**Results for crystals of space group P6/mmm: mean nearest-neighbour distance, elastic constant C44, elastic constant C13 and density**

For 13 crystals of space group P6/mmm, we calculated the mean nearest-neighbour distance, elastic constant C44, elastic constant C13 and density with PET-OMat-S, using UPET. The results are collected in the table.

```
crystal   mean nearest-neighbour distance (Å)  C44 (GPa)  C13 (GPa)  density (g/cm³)
LuPt5                                   2.739       68.0        121             17.5
CaHfCu10                                2.540       41.1         80              8.2
FeNiGe2                                 2.469       60.2         61              7.5
LaZn3C2                                 2.425       34.5         56              7.1
Co6MoSi6                                2.358      133.1        134              6.8
YZn3C2                                  2.382       23.7         64              6.5
YC2                                     2.021      167.2        147              6.2
Mg2ReB6                                 1.978       84.4         38              6.0
FeB2                                    1.908       66.1         94              5.9
ScZn3C2                                 2.337       36.1         79              5.9
MgCo6Si6                                2.360       90.3         98              5.9
BaTiGa4                                 2.747       38.1         43              5.8
ZrTi3B8                                 1.968      241.1        117              4.9
```

The elastic constant C44 and the elastic constant C13 tend to move together in this table, although not every pair of crystals follows the pattern. Not every pair fits. Take Mg2ReB6 (elastic constant C44 84.4 GPa, elastic constant C13 38 GPa) and ScZn3C2 (elastic constant C44 36.1 GPa, elastic constant C13 79 GPa): Mg2ReB6 has the higher elastic constant C44, yet its elastic constant C13 is lower. A further exception appears when BaTiGa4 is compared with YZn3C2. The elastic constant C44 of BaTiGa4 is higher, at 38.1 GPa versus 23.7 GPa, while the elastic constant C13 of BaTiGa4 is lower, at 43 GPa versus 64 GPa. The elastic constant C13 ranges from 38 GPa for Mg2ReB6 to 147 GPa for YC2. The series ScZn3C2 79 GPa, YZn3C2 64 GPa, LaZn3C2 56 GPa replaces one element by the next one down its group, and each replacement lowers the elastic constant C13.